**Computed density of states near the Fermi level and defect formation energy for a set of point defects in crystals that contain tin**

We begin with a table of 17 point defects in crystals that contain tin. It shows the density of states near the Fermi level and defect formation energy of each crystal, calculated in the unnamed code with PBEsol.

| crystal | crystal structure | defect | DOS within 0.4 eV of the Fermi level (states/eV per atom) | defect formation energy (eV) |
|---|---|---|---|---|
| Zr3Sn | Fm-3m | Sn-on-Zr antisite (next to 8 Zr), cell of 32 atoms | 1.05 | −0.818 |
| Si4Sn3 | R3m | Si vacancy (site 8 of 8), cell of 41 atoms | 0.20 | −0.706 |
| Si2GeSnC2 | I-4m2 | C vacancy, cell of 29 atoms | 0.22 | −0.432 |
| Sn4S5 | I4/m | Sn vacancy, cell of 35 atoms | 0.37 | 0.055 |
| Cu2AuSn3 | C2/m | Cu vacancy (site 1 of 3), cell of 23 atoms | 0.36 | 0.219 |
| Li7Sn2 | Cmmm | Li vacancy (site 1 of 6), cell of 35 atoms | 0.18 | 0.307 |
| Ni2CuAg3Sn2 | Amm2 | Cu vacancy, cell of 31 atoms | 0.51 | 0.400 |
| Ni4CuAuSn2 | R-3m | Au-on-Ni antisite (next to 1 Au, 3 Cu, 6 Ni and 4 Sn), cell of 32 atoms | 0.49 | 0.729 |
| EuSn3 | Cu3Au type | Eu interstitial, cell of 33 atoms | 1.09 | 0.983 |
| Si4GeSn5 | R3m | Ge interstitial, cell of 31 atoms | 0.36 | 1.291 |
| NiCuPd4Sn2 | Pmmm | Sn-on-Pd antisite (site 1 of 3), cell of 32 atoms | 0.49 | 1.542 |
| Pd9Sn2Bi | P4/mmm | Sn-on-Pd antisite (site 3 of 4), cell of 24 atoms | 0.53 | 1.758 |
| Si8Ge5Sn | R3m | Ge interstitial, cell of 43 atoms | 0.15 | 2.004 |
| Ge9Sn | R3m | Ge vacancy (site 5 of 9), cell of 29 atoms | 0.23 | 2.296 |
| Pt2Sn3 | P6_3/mmc | N interstitial, cell of 31 atoms | 0.32 | 2.549 |
| Re3SnTe4S4 | R3m | S vacancy (next to 2 Re), cell of 23 atoms | 0.43 | 2.569 |
| Zr2SnC | P6_3/mmc | C vacancy, cell of 31 atoms | 0.45 | 3.139 |

The defect formation energy does not follow the density of states near the Fermi level in any clear way here. Among these crystals, the defect formation energy is highest for the C vacancy in Zr2SnC and lowest for the Sn-on-Zr antisite in Zr3Sn, with values of 3.139 eV and −0.818 eV respectively.

All defects in this section are neutral. Their energies are given for atoms exchanged with the pure elements.